**Surface energy, minimum direct gap and ionisation energy for a set of films that contain lutetium**

The data set covers 13 films that contain lutetium. For each of them it gives the surface energy, minimum direct gap and ionisation energy, calculated with PBEsol using VASP.

| crystal | crystal structure | film | surface energy (J/m²) | minimum direct gap (eV) | ionisation energy (eV) |
|---|---|---|---|---|---|
| LuAuSn(110) | half-Heusler | 4.6 Å | 1.3 | 0.327 | 3.89 |
| LuScNi2Sb2(11-20) | R3m | 4.3 Å | 1.4 | 0.304 | 3.73 |
| La2LuYO6(11-20) | P3m1 | 7.5 Å | 1.1 | 2.870 | 4.20 |
| Li2LuBiS4(010) | C2/m | 3.8 Å | 0.5 | 2.962 | 5.55 |
| LuYO3(11-20) | P6_3/mmc | 7.3 Å | 1.3 | 2.625 | 4.46 |
| LuAgSe2(001) | P2_12_12_1 | 20.1 Å | 0.5 | 1.000 | 5.76 |
| LaLuCO(11-20) | R3m | 5.3 Å | 1.8 | 0.295 | 2.63 |
| Ba3Lu2O6(101) | I4/mmm | 4.2 Å | 0.7 | 2.729 | 4.10 |
| LuN(001) | rock salt | 7.0 Å | 1.3 | 0.239 | 3.31 |
| LuZnCuAs2(11-20) | P3m1 | 6.0 Å | 1.0 | 0.295 | 4.29 |
| LuF3(0001) | P-3c1 | 6.8 Å | 0.6 | 6.864 | 8.89 |
| LuOF(0001) | R-3m | 18.6 Å | 1.2 | 4.807 | 6.53 |
| LaLuY2O6(010) | Cm | 3.6 Å | 1.1 | 2.839 | 4.61 |

As a tendency, ionisation energy and minimum direct gap rise together. Entries with a higher ionisation energy generally show a larger minimum direct gap. Not every pair follows this. LuAgSe2(001) has a higher ionisation energy than La2LuYO6(11-20), 5.76 eV against 4.20 eV, yet its minimum direct gap is smaller: 1.000 eV against 2.870 eV. The largest minimum direct gap in the table belongs to LuF3(0001), at 6.864 eV, and the smallest to LuN(001), at 0.239 eV.